### Computed density of states near the Fermi level and Fermi velocity for a set of crystals of four elements

Calculated values (LDA, Elk) of the density of states near the Fermi level and Fermi velocity are tabulated for 6 crystals of four elements. Geometries: relaxed earlier with rev-vdW-DF2.

```
crystal,DOS within 0.2 eV of the Fermi level (states/eV per atom),mean Fermi velocity (×10⁵ m/s)
InBPN (P-6m2),0.86,2.4
AlBPN (P-6m2),0.51,3.7
ZrPbAsN (P3m1),0.42,6.8
SnPbSbF (Amm2),0.42,6.1
SnPbPF (Amm2),0.26,4.9
GaBPN (P-6m2),0.25,3.3
```

ZrPbAsN has the highest Fermi velocity (6.8 ×10⁵ m/s) and InBPN the lowest Fermi velocity (2.4 ×10⁵ m/s). No tendency linking the Fermi velocity to the density of states near the Fermi level can be made out from these values.

With only one element changing down its group, the Fermi velocity decreases throughout: AlBPN 3.7 ×10⁵ m/s, GaBPN 3.3 ×10⁵ m/s, InBPN 2.4 ×10⁵ m/s. A mean Fermi velocity of 5.9 ×10⁵ m/s is found for the 3 crystals that contain lead, against 3.1 ×10⁵ m/s for the rest.